### Calculated Young's modulus, elastic constant C11 and maximum zone-centre phonon frequency without LO shift of crystals of space group R3m

For 14 crystals of space group R3m, the table gives the Young's modulus, elastic constant C11 and maximum zone-centre phonon frequency without LO shift as calculated with PET-OMat-S in UPET 0.3.1.

<table>
<tr><th>crystal</th><th>Young's modulus (GPa)</th><th>C11 (GPa)</th><th>max. phonon at Γ, no LO shift (cm⁻¹)</th></tr>
<tr><td>Co2Ni2Pt</td><td>253.46</td><td>373</td><td>275.19</td></tr>
<tr><td>LuFeCoO4</td><td>151.67</td><td>236</td><td>638.57</td></tr>
<tr><td>Ga3In4N7</td><td>173.23</td><td>234</td><td>643.22</td></tr>
<tr><td>CoNiPdPtSi8</td><td>97.04</td><td>198</td><td>390.92</td></tr>
<tr><td>CoPdRu2Si8</td><td>104.06</td><td>193</td><td>358.61</td></tr>
<tr><td>GdYPt2Sb2</td><td>120.79</td><td>160</td><td>181.13</td></tr>
<tr><td>InBAsP</td><td>105.64</td><td>115</td><td>692.04</td></tr>
<tr><td>Al2SbP</td><td>80.01</td><td>105</td><td>404.92</td></tr>
<tr><td>MnZnSeS</td><td>63.61</td><td>103</td><td>215.01</td></tr>
<tr><td>Ni3Sn2PCl</td><td>74.43</td><td>100</td><td>411.74</td></tr>
<tr><td>Si3Sn5</td><td>71.69</td><td>87</td><td>326.17</td></tr>
<tr><td>HgCdSe2</td><td>38.96</td><td>67</td><td>168.22</td></tr>
<tr><td>Mg2Cd2TeSe3</td><td>38.98</td><td>64</td><td>304.35</td></tr>
<tr><td>Mg7Te5Se2</td><td>33.08</td><td>56</td><td>299.78</td></tr>
</table>

In the table, Co2Ni2Pt has the highest Young's modulus, at 253.46 GPa, and Mg7Te5Se2 has the lowest Young's modulus, at 33.08 GPa. Crystals with a higher Young's modulus mostly have a higher elastic constant C11 as well. Compare GdYPt2Sb2 with CoNiPdPtSi8: the Young's modulus is 120.79 GPa and 97.04 GPa, so GdYPt2Sb2 has the higher Young's modulus. The elastic constant C11 of GdYPt2Sb2 (160 GPa) is nevertheless lower than that of CoNiPdPtSi8 (198 GPa).